Computed with rev-vdW-DF2 (VASP): band gap, energy above the bulk and mean nearest-neighbour distance for 14 sheets that contain lead.

```
crystal            form  band gap (eV)  energy above the bulk (J/m²)  mean nearest-neighbour distance (Å)
PbBr2          4 layers          2.478                          0.16                               3.0519
SnPbBr4        2 layers          2.169                          0.18                               3.0213
GeSnPbTe4      2 layers          0.000                          0.46                               2.9845
SnPbTe2        2 layers          0.576                          0.46                               2.9788
PbSe           3 layers          0.963                          0.44                               2.8362
HgPbSe2        3 layers          0.000                          0.29                               2.7326
ZrPbBr6        3 layers          2.599                          0.17                               2.6921
Pb3SeC         2 layers          0.000                          0.48                               2.6668
GePbTeC    single layer          0.000                          0.52                               2.2800
Si4SnPbC4  single layer          0.000                          0.52                               2.0281
Ge2PbC3    single layer          0.000                          0.44                               1.9622
Pb3SO6     single layer          2.750                          0.62                               1.8998
V2PbO6         2 layers          1.929                          0.72                               1.7969
PbC2O4         2 layers          2.861                          0.56                               1.4264
```

Where the energy above the bulk is higher, the mean nearest-neighbour distance is mostly smaller. GeSnPbTe4 and ZrPbBr6 go against this: GeSnPbTe4 has the higher energy above the bulk (0.46 J/m² vs 0.17 J/m²), yet its mean nearest-neighbour distance is larger (2.9845 Å vs 2.6921 Å). PbBr2 tops the table in mean nearest-neighbour distance with 3.0519 Å, while PbC2O4 sits at the bottom with 1.4264 Å.